**Band gaps of selected crystals that contain germanium**

Using VASP at the PBEsol level, the band gaps were obtained for 9 crystals that contain germanium. They are listed below. The mean atomic mass needs no calculation beyond the formula itself.

| crystal | mean atomic mass (u) | band gap (eV) |
|---|---|---|
| SiGe3Pb2 (Cm) | 110.1 | 0.00 |
| Zn2NiAuGe2 (R3m) | 88.6 | 0.00 |
| CoPdGe (P6_3/mmc) | 79.3 | 0.00 |
| Ag2GePbS4 (Fmm2) | 78.0 | 0.84 |
| ScGe2BiO6 (Amm2) | 49.5 | 0.00 |
| MgHfCdGeO6 (R3) | 48.4 | 2.99 |
| CeGeO4 (I4_1/a) | 46.1 | 1.66 |
| Ge3N4 (I-43d) | 39.1 | 1.89 |
| Mg3ZnSi2Ge2N8 (P1) | 28.2 | 3.12 |

The mean atomic mass tends to fall as the band gap rises. Compare Ag2GePbS4 with ScGe2BiO6: the band gap is 0.84 eV and 0.00 eV respectively, so Ag2GePbS4 has the larger band gap, yet its mean atomic mass is higher (78.0 u against 49.5 u).